# Maximum zone-centre phonon frequency without LO shift, elastic constant C33 and transverse speed of sound in crystals that contain gallium

The table lists maximum zone-centre phonon frequency without LO shift, elastic constant C33 and transverse speed of sound for 17 crystals that contain gallium. All values were calculated with PET-MAD-S 1.6 in UPET 0.3.1.

| crystal | structure | max. phonon at Γ, no LO shift (cm⁻¹) | C33 (GPa) | transverse speed of sound (km/s) |
|---|---|---|---|---|
| NbGaN2 | P3m1 | 722.0 | 438 | 3.604 |
| AlGa4N5 | I-4 | 708.7 | 283 | 4.545 |
| AlGa2AsN2 | P3m1 | 693.0 | 271 | 3.281 |
| Ta3V3GaGe | R3 | 293.4 | 254 | 2.455 |
| Y4GaN5 | R3m | 683.6 | 217 | 2.679 |
| V2Ga | I4/mmm | 257.0 | 203 | 2.840 |
| Ga2InB2As5 | I-4m2 | 588.7 | 154 | 3.109 |
| GaIn2B3Sb6 | P3m1 | 559.9 | 145 | 2.267 |
| Ga8Sb3As2P3 | P3m1 | 360.9 | 142 | 2.745 |
| Al3GaInAs5 | R3m | 380.1 | 131 | 2.863 |
| Ga5Sb3P2 | R3m | 358.2 | 125 | 2.617 |
| GaCuTeSe | P3m1 | 277.5 | 105 | 2.058 |
| AlGa2InSb4 | P3m1 | 315.6 | 100 | 2.241 |
| AlGa2Sb3 | P3m1 | 328.9 | 98 | 2.330 |
| Ga5GePb2 | P3m1 | 285.8 | 90 | 1.482 |
| Ga3AgAs2Te2 | P-4m2 | 254.9 | 83 | 2.094 |
| GaInSb2 | P-4m2 | 203.4 | 66 | 2.076 |

Transverse speed of sound and elastic constant C33 tend to rise together. A higher transverse speed of sound usually comes with a higher elastic constant C33. Al3GaInAs5 and Ta3V3GaGe go against this. Al3GaInAs5 has the higher transverse speed of sound (2.863 km/s against 2.455 km/s), yet its elastic constant C33 is lower: 131 GPa against 254 GPa. Mean transverse speed of sound: 3.527 km/s for the 4 crystals that contain nitrogen, 2.398 km/s for the others.